Below are the calculated bulk modulus, volume per atom and elastic constant C11 of 10 crystals of space group P3m1. All values were obtained with PBEsol in the unnamed plane-wave code.

| crystal | bulk modulus (GPa) | volume per atom (Å³) | C11 (GPa) |
|---|---|---|---|
| TiNbCN | 277.47 | 10.5 | 499.39 |
| HfTiWC3 | 298.76 | 10.7 | 569.18 |
| TiTaSi2C4 | 200.35 | 11.9 | 356.09 |
| Ga3InN4 | 169.62 | 12.4 | 289.77 |
| TiAl2Mo3C2 | 191.52 | 13.1 | 347.77 |
| Ga6As5P | 71.70 | 22.2 | 136.80 |
| Zn5CdTe3Se3 | 53.04 | 26.0 | 80.42 |
| Cd6TeSe5 | 49.30 | 29.1 | 66.40 |
| Hg4TeSe2S | 49.15 | 29.3 | 67.53 |
| AlGa2InSb4 | 47.98 | 30.2 | 83.55 |

At 30.2 Å³, the volume per atom of AlGa2InSb4 is the largest in the set. That of TiNbCN, 10.5 Å³, is the smallest. Across the table, the bulk modulus generally falls as the volume per atom rises. HfTiWC3 and TiNbCN run against this tendency: HfTiWC3 has the larger volume per atom (10.7 Å³ against 10.5 Å³), yet its bulk modulus is higher (298.76 GPa against 277.47 GPa). Averaged over the 4 crystals that contain carbon, the volume per atom is 11.6 Å³, against 24.9 Å³ for the rest.